In this example we computed the volume per atom and band gap of 13 crystals that contain yttrium. Every calculation used HSE06 and was run in the unnamed plane-wave code.

<table>
<tr><th>crystal</th><th>structure</th><th>volume per atom (Å³)</th><th>band gap (eV)</th></tr>
<tr><td>YVO4</td><td>I4_1/a</td><td>11.7</td><td>4.534</td></tr>
<tr><td>Y3N2</td><td>R-3m</td><td>18.4</td><td>0.000</td></tr>
<tr><td>Y2O3</td><td>Pnma</td><td>12.7</td><td>4.321</td></tr>
<tr><td>YSc2Cu3O6</td><td>C2/m</td><td>13.6</td><td>3.675</td></tr>
<tr><td>Y2CdSiO6</td><td>R-3</td><td>11.6</td><td>5.223</td></tr>
<tr><td>Y2TaN3O</td><td>Immm</td><td>13.5</td><td>1.212</td></tr>
<tr><td>Y3MgN</td><td>Pm-3m</td><td>23.2</td><td>0.000</td></tr>
<tr><td>YScO3</td><td>Pnma</td><td>12.2</td><td>6.371</td></tr>
<tr><td>Y2O3</td><td>R-3c</td><td>14.5</td><td>6.097</td></tr>
<tr><td>Y3CuN</td><td>Pm-3m</td><td>21.4</td><td>0.000</td></tr>
<tr><td>Y3Zn2Au</td><td>P4/mmm</td><td>23.1</td><td>0.000</td></tr>
<tr><td>Y7ScO12</td><td>Pm</td><td>12.6</td><td>4.369</td></tr>
<tr><td>YS2</td><td>C2/m</td><td>22.8</td><td>2.866</td></tr>
</table>

The largest volume per atom in the table belonged to Y3MgN, with 23.2 Å³, and the smallest to Y2CdSiO6, with 11.6 Å³. When we sorted the crystals by volume per atom, the band gap mostly went the other way: where the volume per atom was larger, the band gap was usually smaller.

The trend breaks for Y2O3 (R-3c) and Y2O3 (Pnma). Although the volume per atom of Y2O3 (R-3c) is larger (14.5 Å³, compared with 12.7 Å³ for Y2O3 (Pnma)), the band gap of Y2O3 (R-3c) is larger (6.097 eV, compared with 4.321 eV). Y3MgN and YS2 had nearly the same volume per atom (23.2 Å³ and 22.8 Å³), but their band gap differed clearly: 0.000 eV against 2.866 eV. It was also useful to average by group. For the 8 crystals that contain oxygen, the mean volume per atom came to 12.8 Å³, compared with 21.8 Å³ for the remaining crystals.